**Gap between filled and empty levels and maximum atomic spin moment across point defects in crystals that contain copper**

The table below lists the gap between filled and empty levels and maximum atomic spin moment of 7 point defects in crystals that contain copper, calculated with WC in SIESTA 5.4.2. Before these calculations, each structure was relaxed with r2SCAN.

```
crystal,crystal structure,defect,gap between filled and empty levels (eV),max. spin moment of an atom (μB)
LaCuO2,R-3m,25% Cd,0.000,0.340
MgCu2SiS4,Pmn2_1,"Sb-doped, cell of 32 atoms",0.046,0.183
Cu2SiS3,Cmc2_1,"Cl-doped, cell of 36 atoms",0.144,0.294
ZnCu2SiS4,Pmn2_1,"Sb-doped, cell of 32 atoms",0.021,0.173
CoCu2SnS4,I-42m,"Cr-doped, cell of 32 atoms",0.000,3.487
CrCuS2,R3m,"S interstitial, cell of 29 atoms",0.404,2.866
AlCuO2,P6_3/mmc,"P-doped, cell of 32 atoms",0.000,0.419
```

Across these crystals, knowing the gap between filled and empty levels says little about the maximum atomic spin moment.